This entry records change in volume per atom, distance to the site's neighbours and substitution energy of 10 magnesium-doped crystals. The values were calculated with PET-MAD-S 1.6, using UPET.

| crystal | crystal structure | defect | change in volume (%) | mean distance to neighbours (Å) | substitution energy (eV) |
|---|---|---|---|---|---|
| CsBi2 | cubic Laves | Mg-doped, cell of 24 atoms | 1.1 | 3.1738 | 0.0 |
| Al2Ga2InAs5 | R3m | Mg-doped, cell of 30 atoms | 1.0 | 2.5698 | 0.1 |
| GaIn2Sb2As | Cm | Mg-doped, cell of 36 atoms | 0.7 | 2.7081 | 0.0 |
| LiNi2P2 | I4/mmm | Mg-doped, cell of 25 atoms | 0.6 | 2.9070 | 0.3 |
| Ti3In | P6_3/mmc | Mg-doped, cell of 24 atoms | 0.2 | 2.9452 | 1.6 |
| Sc2C | CdI2 type | Mg-doped, cell of 27 atoms | 0.0 | 2.3482 | 0.8 |
| Li | hcp | Mg-doped, cell of 48 atoms | −0.2 | 3.0981 | −0.1 |
| Sc2GaN3 | Cmc2_1 | Mg-doped, cell of 36 atoms | −0.7 | 2.2075 | 2.7 |
| Sc3GaInN5 | Cm | Mg-doped, cell of 30 atoms | −0.7 | 2.2483 | 3.0 |
| NaHF2 | I4/mcm | Mg-doped, cell of 32 atoms | −1.9 | 2.1966 | 1.2 |

A tendency showed between distance to the site's neighbours and change in volume per atom: the two mostly rose together. Mg-doped Li and Mg-doped Al2Ga2InAs5 did not fit the tendency. Mg-doped Li had the larger distance to the site's neighbours, 3.0981 Å against 2.5698 Å, and still the smaller change in volume per atom, −0.2 % against 1.0 %. In change in volume per atom, the table spanned −1.9 % (Mg-doped NaHF2) to 1.1 % (Mg-doped CsBi2).

Each defect was neutral, and its energy was calculated for exchange of atoms with the pure elements.